Using GPAW with PBE0@PBE, we computed the band gap and electron affinity of 10 films with (11-20) faces. The table summarizes the results. The structures had been relaxed beforehand with PBE.

```
crystal           crystal structure    film  band gap (eV)  electron affinity (eV)
GaAlSb2(11-20)                 P3m1   8.8 Å            2.1                    3.45
Mg2PBr(11-20)                   R3m  16.9 Å            2.3                    3.66
CdHgS2(11-20)                   R3m   6.3 Å            2.8                    3.95
GaAlP2(11-20)                  P3m1   9.7 Å            3.0                    3.43
AlIn2AsP2(11-20)               P3m1   4.2 Å            3.2                    3.02
AlH3(11-20)                    R-3c   9.0 Å            3.7                    3.94
MgZnCdTe3(11-20)               P3m1   4.5 Å            3.8                    2.74
Y2SeO2(11-20)                 P-3m1   7.7 Å            3.9                    1.55
ZnCdSeS(11-20)                 P3m1   4.1 Å            4.2                    3.07
LiTaO3(11-20)                   R3c  10.4 Å            6.0                    2.27
```

Across the table, band gap and electron affinity mostly move in opposite directions, a larger band gap usually meaning a smaller electron affinity. Despite a band gap of 2.8 eV, larger than the 2.1 eV of GaAlSb2(11-20), CdHgS2(11-20) has an electron affinity of 3.95 eV, which is larger than the 3.45 eV of GaAlSb2(11-20). In this set, the electron affinity is largest for CdHgS2(11-20) (3.95 eV) and smallest for Y2SeO2(11-20) (1.55 eV).